### Films that contain aluminium: work function and surface energy

For 14 films that contain aluminium, the work function and surface energy were calculated with PBE using CP2K 2026.2, and the results are collected in the table below.

| crystal | crystal structure | film | work function (eV) | surface energy (J/m²) |
|---|---|---|---|---|
| Al4GaN5(100) | C2/m | 8.4 Å | 5.288 | 3.89 |
| AlRh(110) | CsCl type | 10.6 Å | 4.956 | 1.82 |
| AlB2(11-20) | P6/mmm | 6.0 Å | 4.878 | 2.16 |
| AlRu(110) | CsCl type | 6.3 Å | 4.848 | 2.23 |
| Al3NiPt(11-20) | P3m1 | 6.2 Å | 4.820 | 1.54 |
| ZrAl3(100) | I4/mmm | 6.0 Å | 4.487 | 1.73 |
| AlIr(11-20) | R-3m | 7.0 Å | 4.439 | 2.15 |
| AlNiCu(100) | I4mm | 5.9 Å | 4.401 | 1.85 |
| TiAl4Cu(100) | P4/nmm | 6.0 Å | 4.382 | 1.10 |
| Al2CO(11-20) | R3m | 4.8 Å | 4.283 | 1.52 |
| Al6Cu2Ru(10-10) | P-3m1 | 3.5 Å | 4.220 | 1.47 |
| Al6Co(010) | Immm | 7.5 Å | 3.995 | 1.18 |
| Al4Cd(10-11) | R-3m | 10.0 Å | 3.961 | 0.69 |
| TiAl(11-20) | WC type | 10.1 Å | 3.490 | 1.47 |

As a rule, though not without exceptions, the crystals with a larger work function are also those with a higher surface energy. One departure from the trend involves Al3NiPt(11-20) and AlNiCu(100). The work function is 4.820 eV for Al3NiPt(11-20) and 4.401 eV for AlNiCu(100), whereas the surface energy is 1.54 J/m² and 1.85 J/m² respectively, so the surface energy of Al3NiPt(11-20) is lower despite its larger work function. In terms of surface energy, Al4GaN5(100) (3.89 J/m²) and Al4Cd(10-11) (0.69 J/m²) mark the two ends of the range.